The table below lists the volume per atom and effective hole mass of 6 crystals of space group P-3m1. All values were calculated with HSE06 using the unnamed code.

| crystal | volume per atom (Å³) | hole mass (mₑ) |
|---|---|---|
| AlGaAg2O4 | 11.5 | 1.0 |
| Hf2CN4 | 12.3 | 1.3 |
| CdHgC2N4 | 13.7 | 1.5 |
| CaCu2S2 | 17.5 | 0.5 |
| CaCu2Se2 | 19.9 | 0.3 |
| CaCu2Te2 | 24.3 | 0.3 |

Crystals with a larger volume per atom tend to have a smaller effective hole mass. The tendency is not without exceptions. Compare CdHgC2N4 with AlGaAg2O4: the volume per atom of CdHgC2N4, 13.7 Å³, is larger than the 11.5 Å³ of AlGaAg2O4, and yet the effective hole mass of CdHgC2N4, 1.5 mₑ, is larger than that of AlGaAg2O4, 1.0 mₑ. A clear trend appears in CaCu2S2 17.5 Å³, CaCu2Se2 19.9 Å³, CaCu2Te2 24.3 Å³, where only one element changes down a group: the volume per atom increases from each crystal to the next.